**Crystals that contain silicon compared by density and density of states near the Fermi level**

Using AM05 in SIESTA, we obtained the density and density of states near the Fermi level of 17 crystals that contain silicon. The table shows them. Unlike the other columns, the mean atomic mass needs no calculation. The formula gives it.

| crystal | structure | density (g/cm³) | DOS within 0.2 eV of the Fermi level (states/eV per atom) | mean atomic mass (u) |
|---|---|---|---|---|
| Ru3Si2 | P-6m2 | 8.23 | 1.048 | 72 |
| Co3Si2 | P-6m2 | 6.76 | 1.003 | 47 |
| ZrTaW2Si4 | Pm | 10.41 | 0.604 | 94 |
| Ni3Si2 | P-6m2 | 6.64 | 0.424 | 46 |
| SiSn | I-4m2 | 5.77 | 0.400 | 73 |
| WSiC2 | P3m1 | 8.53 | 0.387 | 59 |
| TiSi2 | Fddd | 4.20 | 0.361 | 35 |
| WSiC2 | P6_3mc | 8.46 | 0.355 | 59 |
| NbSi2 | Fddd | 5.76 | 0.333 | 50 |
| WSi | WC type | 12.06 | 0.326 | 106 |
| WSi2 | Fddd | 10.00 | 0.299 | 80 |
| Pt2SiGe | P2_1/m | 13.08 | 0.246 | 123 |
| ZrHfSiGe | P4/mmm | 8.01 | 0.244 | 93 |
| VSiC2 | P3m1 | 3.94 | 0.241 | 26 |
| NiSi | Pnma | 6.13 | 0.239 | 43 |
| SiC | Cm | 3.17 | 0.172 | 20 |
| SiC | Imm2 | 3.12 | 0.126 | 20 |

The density largely follows the mean atomic mass. Crystals with a higher mean atomic mass mostly show a higher density. SiSn and Co3Si2 go against this trend. The mean atomic mass of SiSn is higher (73 u against 47 u). Yet its density is lower: 5.77 g/cm³ against 6.76 g/cm³. SiSn is less dense than Co3Si2 despite its heavier atoms. The reason is the room they take up: the volume per atom is 21.111 Å³, against 11.447 Å³ for Co3Si2. ZrHfSiGe and WSiC2 (P3m1) also break the trend. ZrHfSiGe has the higher mean atomic mass (93 u vs. 59 u), yet its density is lower than that of WSiC2 (P3m1) (8.01 g/cm³ vs. 8.53 g/cm³). The volume per atom of ZrHfSiGe is 19.210 Å³, compared with 11.488 Å³ for WSiC2 (P3m1). This outweighs the heavier atoms of ZrHfSiGe, so ZrHfSiGe is the less dense of the two. The 5 crystals that contain tungsten have a mean density of 9.89 g/cm³. The others have a mean of 6.23 g/cm³. For density, Pt2SiGe stands at the top with 13.08 g/cm³. SiC (Imm2) stands at the bottom with 3.12 g/cm³.